We calculated the Young's modulus and maximum zone-centre phonon frequency without LO shift of 9 crystals of space group I-4m2 with LDA, using VASP 6.6.1. The results are shown in the table below.

```
crystal      Young's modulus (GPa)  max. phonon at Γ, no LO shift (cm⁻¹)
Mg2CdHg2Se5                     42                                   306
YTaSi2O8                       269                                  1070
YTaO4                           84                                   722
In5SbAs2P2                      72                                   308
SiGe9                          129                                   394
Al5SbAs2P2                     102                                   432
LuTaO4                         131                                   720
Al2InSb3                        69                                   327
Zn3Te2Se                        70                                   212
```

The maximum zone-centre phonon frequency without LO shift and the Young's modulus tend to go together here. In most cases, a crystal whose maximum zone-centre phonon frequency without LO shift is higher also has a Young's modulus that is higher, although there can be exceptions. One exception is given by YTaO4 and SiGe9, with values of maximum zone-centre phonon frequency without LO shift of 722 cm⁻¹ and 394 cm⁻¹ and values of Young's modulus of 84 GPa and 129 GPa. Here the crystal with the higher maximum zone-centre phonon frequency without LO shift, YTaO4, has the lower Young's modulus. Taking the mean Young's modulus over the 3 crystals that contain tantalum gives 161 GPa. For the remaining crystals, the mean is 81 GPa.